Barium-doped crystals: distance to the site's neighbours, maximum gap near the Fermi level, substitution energy and change in volume per atom

This data set lists the distance to the site's neighbours, maximum gap near the Fermi level, substitution energy and change in volume per atom of 10 barium-doped crystals, all calculated with PBEsol in the unnamed code.

| crystal | crystal structure | defect | mean distance to neighbours (Å) | max. gap near the Fermi level (eV) | substitution energy (eV) | change in volume (%) |
|---|---|---|---|---|---|---|
| SrSiO3 | cubic perovskite | Ba-doped, cell of 40 atoms | 2.636 | 2.790 | 1.243 | 1.3 |
| La2O3 | Ia-3 | Ba-doped, cell of 40 atoms | 2.633 | 3.454 | 4.155 | 1.1 |
| LaTaO4 | Cmc2_1 | Ba-doped, cell of 24 atoms | 2.775 | 3.233 | 3.763 | 1.5 |
| SrTe | rock salt | Ba-doped, cell of 32 atoms | 3.378 | 1.558 | -0.011 | 1.0 |
| Y2O3 | Ia-3 | Ba-doped, cell of 40 atoms | 2.554 | 4.042 | 5.271 | 2.5 |
| SrMoO4 | I4_1/a | Ba-doped, cell of 48 atoms | 2.675 | 3.744 | 0.205 | 1.7 |
| KNbO3 | Amm2 | Ba-doped, cell of 30 atoms | 2.808 | 1.696 | -2.382 | -0.2 |
| MgO2 | Pa-3 | Ba-doped, cell of 48 atoms | 2.529 | 3.363 | 1.476 | 4.7 |
| Na2Ge3P3 | C2/m | Ba-doped, cell of 32 atoms | 3.434 | 0.889 | -0.590 | 2.0 |
| PaNa3F8 | I4/mmm | Ba-doped, cell of 24 atoms | 2.567 | 4.996 | -1.445 | 9.3 |

As a general tendency, the distance to the site's neighbours is smaller where the maximum gap near the Fermi level is larger. Compare Ba-doped SrMoO4 with Ba-doped MgO2. Although Ba-doped SrMoO4 has the larger maximum gap near the Fermi level (3.744 eV, against 3.363 eV for Ba-doped MgO2), its distance to the site's neighbours of 2.675 Å is larger than the 2.529 Å of Ba-doped MgO2. The maximum gap near the Fermi level ranges from 0.889 eV for Ba-doped Na2Ge3P3 to 4.996 eV for Ba-doped PaNa3F8.

Each defect here is neutral, and its energy is taken relative to the pure elements, with which atoms are exchanged.